Calculations with GPAW at the WC level furnish the density of states near the Fermi level and work function of the 8 films that contain zinc collected in the following table. Structural relaxation had been carried out in advance with PBEsol.

```
crystal             crystal structure                     film  DOS within 0.2 eV of the Fermi level (states/eV per atom)  work function (eV)
VZn3(111)                  Cu3Au type                    8.7 Å                                                       1.05                 4.4
MnZn(110)                   CsCl type                   10.4 Å                                                       0.79                 4.7
ZnGaAu(10-10)                       –  12 Å, Au at the surface                                                       0.37                 4.7
Zn2AgAu(110)                  Heusler                    6.6 Å                                                       0.36                 4.7
Zn3Ga3Au2Hg(10-10)                  –  12 Å, Hg at the surface                                                       0.35                 4.5
Zn2Hg3(101)                         –  12 Å, Zn at the surface                                                       0.27                 4.4
Na3Zn5In2Sb5(100)                   –  11 Å, In at the surface                                                       0.22                 4.3
NaZnSb(100)                         –  11 Å, Na at the surface                                                       0.08                 3.5
```

On the whole, crystals with a larger work function also have a higher density of states near the Fermi level, though the tendency is not without exceptions. Compare Zn2AgAu(110) with VZn3(111). With 4.7 eV against 4.4 eV, Zn2AgAu(110) has a larger work function, yet its density of states near the Fermi level of 0.36 states/eV per atom is lower than the 1.05 states/eV per atom of VZn3(111). A mean work function of 4.6 eV is found for the 3 crystals that contain gold, and one of 4.3 eV for the remaining crystals.